Here you find calculated minimum direct gap, formation energy, Young's modulus and bulk modulus for 10 crystals that contain gallium. The method is LDA, and the program is SIESTA 5.4.2.

```
crystal           minimum direct gap (eV)  formation energy (eV/atom)  Young's modulus (GPa)  bulk modulus (GPa)
Ga4SbP3 (Amm2)                       0.15                     -0.2681                  115.4                75.9
Ga4TeSe2S (R3m)                      0.51                     -0.5136                   50.1                34.7
GaInS2 (P6_3mc)                      0.96                     -0.7290                   57.0                41.3
GaIn3Te2Se2 (Cm)                     0.16                     -0.3793                   37.2                27.2
AlGaS3 (R32)                         1.57                     -1.0887                  120.3               103.1
GaInSe2 (P6_3mc)                     0.28                     -0.5049                   47.4                37.6
YGaN2 (P-4m2)                        1.88                     -1.2895                   84.5               141.3
Y2GaInN4 (P2/m)                      1.83                     -1.3093                  190.2               183.6
GaN (rock salt)                      3.10                     -0.5603                  431.1               254.6
AlGaSbP (Pmm2)                       0.40                     -0.2503                   97.7                68.4
```

The Young's modulus spans from 37.2 GPa for GaIn3Te2Se2 to 431.1 GPa for GaN. Crystals with a higher bulk modulus tend to have a higher Young's modulus as well. Take YGaN2 and Ga4SbP3. The bulk modulus of YGaN2 is higher (141.3 GPa vs. 75.9 GPa), but its Young's modulus is lower (84.5 GPa vs. 115.4 GPa). This goes against the trend. Split the table into two groups. The 3 crystals that contain nitrogen have a mean Young's modulus of 235.3 GPa. The rest have a mean of 75.0 GPa.